## Calculated values of density of states near the Fermi level and defect formation energy across point defects in crystals that contain silver

For 7 point defects in crystals that contain silver, the table reports the density of states near the Fermi level and defect formation energy. All entries come from PBEsol calculations that we run in GPAW.

| crystal | crystal structure | defect | DOS within 0.4 eV of the Fermi level (states/eV per atom) | defect formation energy (eV) |
|---|---|---|---|---|
| Al2CoAg | P4/mmm | Al vacancy, cell of 31 atoms | 0.42 | 1.905 |
| Li4InAg2Bi | R3m | Ag vacancy (next to 1 Bi, 3 In and 10 Li), cell of 31 atoms | 0.27 | 1.051 |
| Hf4Al6AgAu | C2/m | Au-on-Hf antisite (next to 2 Ag, 9 Al, 1 Au and 4 Hf), cell of 36 atoms | 0.56 | 0.790 |
| AgAu2 | Immm | Ag vacancy, cell of 26 atoms | 0.24 | 0.729 |
| Al3Cu2Ag | P2/m | Ag vacancy, cell of 35 atoms | 0.33 | 0.709 |
| Cu3Ag | Cu3Au type | H interstitial, cell of 33 atoms | 0.29 | 0.076 |
| AlCuAg | P3m1 | Ag-on-Cu antisite, cell of 27 atoms | 0.31 | 0.035 |

The density of states near the Fermi level and the defect formation energy show no clear relation in this table. Of all entries, the Al vacancy in Al2CoAg shows the highest defect formation energy, at 1.905 eV, while the Ag-on-Cu antisite in AlCuAg shows the lowest defect formation energy, at 0.035 eV.